We ran LDA calculations in Quantum ESPRESSO 7.5 on 12 films that contain aluminium, and what you see in the table are the resulting electron affinity, band gap and surface energy.

```
crystal             crystal structure    film  electron affinity (eV)  band gap (eV)  surface energy (J/m²)
Ga3AlN4(010)                       Cm   6.3 Å                   3.968           2.15                    2.2
Al2O3(001)                       C2/m  16.3 Å                   3.913           2.98                    1.9
InAlN2(11-20)                    P3m1   4.9 Å                   4.689           0.71                    1.8
Li3AlGa2O6(100)                  C2/m   4.3 Å                   2.978           2.23                    1.8
La2AlGaO6(11-20)                  R-3   5.4 Å                   2.892           3.29                    1.3
Sc3AlInN5(110)                   I4mm   4.4 Å                   3.269           0.77                    1.3
Al2GaInO6(10-10)                P-3m1   5.4 Å                   4.797           1.77                    1.2
GaAlP2(100)                     P-4m2   5.8 Å                   5.369           0.33                    1.1
AlGaO3(100)                      C2/m  17.3 Å                   3.761           3.30                    0.9
Al2Ga2InAs5(11-20)                R3m   6.1 Å                   5.102           0.21                    0.8
Al2PN(11-20)                     P3m1   6.9 Å                   3.944           1.49                    0.6
AlGaPN(11-20)                    P3m1   8.6 Å                   3.934           1.18                    0.5
```

For band gap, the two ends are AlGaO3(100) at 3.30 eV and Al2Ga2InAs5(11-20) at 0.21 eV. Now compare electron affinity with band gap: crystals with a larger electron affinity mostly have a smaller band gap. Against the trend, Ga3AlN4(010) has a larger electron affinity than Sc3AlInN5(110), 3.968 eV against 3.269 eV, and a band gap that is larger, 2.15 eV against 0.77 eV. Compare Al2O3(001) and Al2PN(11-20). Their electron affinity is nearly the same, 3.913 eV and 3.944 eV, but their band gap differs clearly, 2.98 eV against 1.49 eV. For the band gap, the 5 crystals that contain oxygen give a mean of 2.71 eV, and all the others a mean of 0.98 eV.